The table lists ionisation energy, band gap and electron affinity for 9 films with (010) faces, calculated with LAK in VASP 6.6.1. Structural relaxation preceded these calculations and was done with PBEsol.

```json
[
  {"crystal": "Ga3In2As3P2(010)", "crystal structure": "Imm2", "film": "6.1 Å", "ionisation energy (eV)": 5.004, "band gap (eV)": 0.202, "electron affinity (eV)": 4.802},
  {"crystal": "Si2GeN4(010)", "crystal structure": "P2_1/m", "film": "7.4 Å", "ionisation energy (eV)": 6.072, "band gap (eV)": 1.495, "electron affinity (eV)": 4.577},
  {"crystal": "Ta2O5(010)", "crystal structure": "Cmmm", "film": "19.5 Å", "ionisation energy (eV)": 5.894, "band gap (eV)": 1.536, "electron affinity (eV)": 4.359},
  {"crystal": "AgBi2S3Cl(010)", "crystal structure": "P2_1/m", "film": "6.0 Å", "ionisation energy (eV)": 5.575, "band gap (eV)": 1.283, "electron affinity (eV)": 4.293},
  {"crystal": "Al2GaInP4(010)", "crystal structure": "Cm", "film": "9.8 Å", "ionisation energy (eV)": 5.902, "band gap (eV)": 1.640, "electron affinity (eV)": 4.261},
  {"crystal": "Al2GaInSb4(010)", "crystal structure": "Cm", "film": "11.0 Å", "ionisation energy (eV)": 4.825, "band gap (eV)": 0.867, "electron affinity (eV)": 3.957},
  {"crystal": "Zn3HgS4(010)", "crystal structure": "Cm", "film": "5.8 Å", "ionisation energy (eV)": 6.356, "band gap (eV)": 2.695, "electron affinity (eV)": 3.660},
  {"crystal": "Si5Sn(010)", "crystal structure": "Imm2", "film": "5.9 Å, H-capped", "ionisation energy (eV)": 4.553, "band gap (eV)": 1.600, "electron affinity (eV)": 2.953},
  {"crystal": "ZrHfO4(010)", "crystal structure": "P2_1/m", "film": "7.1 Å", "ionisation energy (eV)": 6.166, "band gap (eV)": 4.082, "electron affinity (eV)": 2.084}
]
```

Crystals with a larger band gap mostly have a smaller electron affinity. One exception is Ta2O5(010) compared with Al2GaInSb4(010): its band gap is larger (1.536 eV against 0.867 eV), but its electron affinity is larger (4.359 eV against 3.957 eV). ZrHfO4(010) has the largest band gap in the table, 4.082 eV. The smallest band gap, 0.202 eV, belongs to Ga3In2As3P2(010).